# Computed electron affinity, ionisation energy and minimum direct gap for films with (11-20) faces

Listed below are the electron affinity, ionisation energy and minimum direct gap of 7 films with (11-20) faces, as calculated with PBE+D3 in CP2K 2026.2. Prior to these calculations, the structures were relaxed with r2SCAN.

\begin{tabular}{lrrrrr}
\hline
crystal & crystal structure & film & electron affinity (eV) & ionisation energy (eV) & minimum direct gap (eV) \\
\hline
SrZn2N2(11-20) & P-3m1 & 3.6 Å & 2.6 & 3.1 & 0.47 \\
Si2GeSn(11-20) & R3m & 4.1 Å, H-capped & 2.9 & 5.0 & 2.18 \\
KHgAs(11-20) & P6\_3/mmc & 9.0 Å & 3.0 & 3.7 & 0.77 \\
AlSb(11-20) & wurtzite & 8.7 Å & 3.7 & 5.0 & 1.40 \\
ZnHgTeSe(11-20) & R3m & 4.3 Å & 3.7 & 5.4 & 1.62 \\
Al2InSb3(11-20) & P3m1 & 8.9 Å & 4.0 & 4.8 & 1.18 \\
MgZnO2(11-20) & R-3m & 7.5 Å & 4.1 & 4.8 & 0.82 \\
\hline
\end{tabular}

Values of the minimum direct gap range from 0.47 eV for SrZn2N2(11-20) to 2.18 eV for Si2GeSn(11-20). In most cases, the ionisation energy is higher where the minimum direct gap is larger. Counter to the trend, Si2GeSn(11-20) shows an ionisation energy of 5.0 eV, which is lower than the 5.4 eV found for ZnHgTeSe(11-20), even though Si2GeSn(11-20) has the larger minimum direct gap (2.18 eV against 1.62 eV).